# Calculated electron affinity, minimum direct gap and surface energy of films with (11-20) faces

This table holds calculated electron affinity, minimum direct gap and surface energy for 10 films with (11-20) faces. The method is PBE, and the program is Quantum ESPRESSO.

| crystal | crystal structure | film | electron affinity (eV) | minimum direct gap (eV) | surface energy (J/m²) |
|---|---|---|---|---|---|
| Al5As3P2(11-20) | R3m | 6.0 Å | 5.1 | 0.4 | 0.81 |
| BePdF6(11-20) | R-3 | 9.6 Å | 9.0 | 0.4 | 0.16 |
| GaInAsN(11-20) | R3m | 7.4 Å | 4.4 | 0.5 | -0.10 |
| HfAlN2F(11-20) | P-6m2 | 10.0 Å | 3.8 | 0.5 | 1.00 |
| ZnSiN2(11-20) | R-3m | 8.5 Å | 4.1 | 1.3 | 1.35 |
| Al2PN(11-20) | R3m | 6.9 Å | 3.9 | 1.4 | 0.47 |
| NaYS2(11-20) | R-3m | 6.0 Å | 2.9 | 1.7 | 0.90 |
| AlIn4As3P2(11-20) | R3m | 4.2 Å | 3.6 | 1.8 | 0.39 |
| InAs(11-20) | wurtzite | 4.4 Å | 3.5 | 1.8 | 0.34 |
| LiCuHBr(11-20) | R3m | 5.6 Å | 2.8 | 2.4 | 0.09 |

By and large, the crystals with the larger electron affinity are those with the smaller minimum direct gap. ZnSiN2(11-20) and HfAlN2F(11-20) break the pattern. The electron affinity of ZnSiN2(11-20) is larger (4.1 eV against 3.8 eV), but its minimum direct gap is larger (1.3 eV against 0.5 eV).